Sulfur vacancies: defect formation energy and maximum gap near the Fermi level

The following table gives calculated values of defect formation energy and maximum gap near the Fermi level for 17 sulfur vacancies. All calculations used PBE and were run in GPAW.

| crystal | crystal structure | defect | defect formation energy (eV) | max. gap near the Fermi level (eV) |
|---|---|---|---|---|
| BaPbS2O8 | Pmc2_1 | S vacancy (site 2 of 2), cell of 23 atoms | 8.395 | 1.9 |
| Hf3TeS5 | – | S vacancy (site 4 of 5), sheet, cell of 26 atoms | 3.760 | 0.7 |
| ZnS | P6_3mc | S vacancy (site 1 of 2), +2.4% biaxial strain in the (0001) plane, cell of 31 atoms | 3.643 | 1.6 |
| Zn2CdS3 | P3m1 | S vacancy (site 6 of 6), cell of 35 atoms | 3.167 | 1.3 |
| MgCdSeS | R3m | S vacancy, cell of 27 atoms | 3.108 | 1.7 |
| Zn2Cd3SeS4 | R3m | S vacancy (site 2 of 4), cell of 29 atoms | 2.978 | 1.0 |
| Al4SiGeS10 | Pmn2_1 | S vacancy (site 5 of 8), cell of 31 atoms | 2.870 | 1.6 |
| W2MoS6 | – | S vacancy (next to 2 Mo and 1 W), sheet, cell of 26 atoms | 2.779 | 0.9 |
| MgGeSeS | R3m | S vacancy, cell of 27 atoms | 2.569 | 1.0 |
| Zn5CdSeS5 | P3m1 | S vacancy (site 5 of 5), cell of 35 atoms | 1.991 | 1.8 |
| HfTiS4 | Pc | S vacancy (site 4 of 4), cell of 23 atoms | 1.990 | 0.3 |
| MnS | R-3m | S vacancy, cell of 27 atoms | 1.900 | 0.6 |
| AgBiS2 | R-3m | S vacancy, cell of 27 atoms | 1.401 | 0.6 |
| Cu3TeS3Cl | Cm | S vacancy (site 2 of 2), +0.5% biaxial strain in the (11-20) plane, cell of 31 atoms | 1.004 | 0.7 |
| Na2S | antifluorite | S vacancy, cell of 47 atoms | 0.803 | 1.6 |
| NaS | P-62m | S vacancy (site 2 of 2), cell of 35 atoms | 0.541 | 1.1 |
| KSbP2S7 | C2 | S vacancy (site 1 of 4), cell of 32 atoms | 0.285 | 2.3 |

The maximum gap near the Fermi level is largest for the S vacancy in KSbP2S7 and smallest for the S vacancy in HfTiS4, at 2.3 eV and 0.3 eV respectively. Plotting the maximum gap near the Fermi level against the defect formation energy for these entries gives no recognizable trend. The defects are neutral, and their energies refer to atoms exchanged with the pure elements.